### Table of distance to the site's neighbours, change in volume per atom and substitution energy for hafnium-doped crystals

The table below lists the distance to the site's neighbours, change in volume per atom and substitution energy of 9 hafnium-doped crystals. All values were calculated with PBE in VASP.

| crystal | crystal structure | defect | mean distance to neighbours (Å) | change in volume (%) | substitution energy (eV) |
|---|---|---|---|---|---|
| LiBiF6 | R-3 | Hf-doped, cell of 32 atoms | 2.0085 | 2.65 | −6.9 |
| MgAlGaO4 | R3m | Hf-doped, cell of 28 atoms | 2.1356 | 11.89 | −1.6 |
| ScN | rock salt | Hf-doped, cell of 32 atoms | 2.2254 | −0.05 | −0.7 |
| TaN | WC type | Hf-doped, cell of 36 atoms | 2.2686 | 0.52 | −0.3 |
| ZrWC | P3m1 | Hf-doped, cell of 27 atoms | 2.2719 | −0.27 | −0.2 |
| Zr2TiN3 | P2/m | Hf-doped, cell of 24 atoms | 2.2635 | −0.23 | 0.0 |
| Nb | bcc | Hf-doped, cell of 32 atoms | 2.9257 | 0.62 | 0.2 |
| YC2 | Immm | Hf-doped, +1% biaxial strain in the (100) plane, cell of 24 atoms | 2.5302 | −1.82 | 1.1 |
| CaB6 | Pm-3m | Hf-doped, cell of 56 atoms | 3.1013 | −0.68 | 2.8 |

The distance to the site's neighbours broadly follows the substitution energy. The tendency does not hold for Hf-doped Zr2TiN3 and Hf-doped TaN. Although the substitution energy is higher for Hf-doped Zr2TiN3, at 0.0 eV compared with −0.3 eV, its distance to the site's neighbours of 2.2635 Å is smaller than the 2.2686 Å of Hf-doped TaN. The substitution energy ranges from −6.9 eV for Hf-doped LiBiF6 to 2.8 eV for Hf-doped CaB6. The defects are taken as neutral. Any atom added or removed is exchanged with its pure element.